Using the unnamed code and PBE, we calculated the formation energy and mean nearest-neighbour distance for 12 crystals of space group Pm, and the table shows the results.

\begin{tabular}{lrr}
\hline
crystal & formation energy (eV/atom) & mean nearest-neighbour distance (Å) \\
\hline
HfTi3O8 & -3.11 & 1.869 \\
TiV4RuW2O20 & -2.09 & 1.755 \\
Hf4GeSnN8 & -0.88 & 2.012 \\
NiPt7Si7Ge & -0.62 & 2.411 \\
NiPdRu2Si4 & -0.56 & 2.395 \\
Zr3TiZnAl3 & -0.37 & 2.884 \\
Co2PdPtGe4 & -0.35 & 2.398 \\
Ni3Pd3Sn2 & -0.28 & 2.669 \\
TiNb3Ru5W & -0.27 & 2.632 \\
AlInSbAs & -0.22 & 2.603 \\
Al2In2BiSbP2 & -0.09 & 2.599 \\
SiGe5Sb8 & 0.27 & 2.710 \\
\hline
\end{tabular}

Zr3TiZnAl3 has the largest mean nearest-neighbour distance in the table, at 2.884 Å, and TiV4RuW2O20 the smallest, at 1.755 Å. There is a clear tendency here for a larger mean nearest-neighbour distance to come with a higher formation energy. Not every crystal fits. Zr3TiZnAl3 has a mean nearest-neighbour distance of 2.884 Å and Al2In2BiSbP2 one of 2.599 Å, so the mean nearest-neighbour distance of Zr3TiZnAl3 is larger. Yet the formation energy of Zr3TiZnAl3 is lower: -0.37 eV/atom against -0.09 eV/atom.